Calculated density and mean nearest-neighbour distance for crystals that contain phosphorus

We consider 18 crystals that contain phosphorus. Their density and mean nearest-neighbour distance were calculated with VASP 6.6.1 at the r2SCAN level and are listed below.

| crystal | structure | density (g/cm³) | mean nearest-neighbour distance (Å) |
|---|---|---|---|
| Y2Sc2AlInP6 | P2/m | 4.1 | 2.6980 |
| In4SbAsP2 | Pm | 5.2 | 2.6046 |
| Al2In4Sb3P3 | P3m1 | 4.7 | 2.5734 |
| Mg3BiAs2P | P-6m2 | 3.7 | 2.5570 |
| Mg3As2P4 | P-43m | 2.9 | 2.5204 |
| Cd2Ge2Bi2AsP | P1 | 6.4 | 2.5197 |
| Nb2Cd3SbP3 | R3m | 5.8 | 2.5139 |
| MgZn2As2P4 | P-42m | 3.8 | 2.4717 |
| Hg2GeSnAs3P | P1 | 6.7 | 2.4649 |
| GaIn2AsP2 | Imm2 | 4.9 | 2.4444 |
| Ga2SbP | Pmc2_1 | 5.0 | 2.4389 |
| GaInP2 | P-4m2 | 4.5 | 2.4249 |
| GaInAsP3 | P3m1 | 4.3 | 2.4118 |
| Ca2AsP5 | Cm | 3.1 | 2.3945 |
| Ga2AsP | P3m1 | 4.7 | 2.3880 |
| CrMoP2 | P-6m2 | 6.5 | 2.3707 |
| Al3BP2N2 | P-4m2 | 2.9 | 1.9561 |
| MgGaP2C2 | Pmm2 | 2.9 | 1.9158 |

For this set, the density and the mean nearest-neighbour distance appear to be unrelated. Separating the 4 crystals that contain magnesium from the others gives mean densities of 3.3 g/cm³ and 4.9 g/cm³, respectively. It should be kept in mind that such calculations do not establish whether every one of these crystals can be made. Some are known only on paper.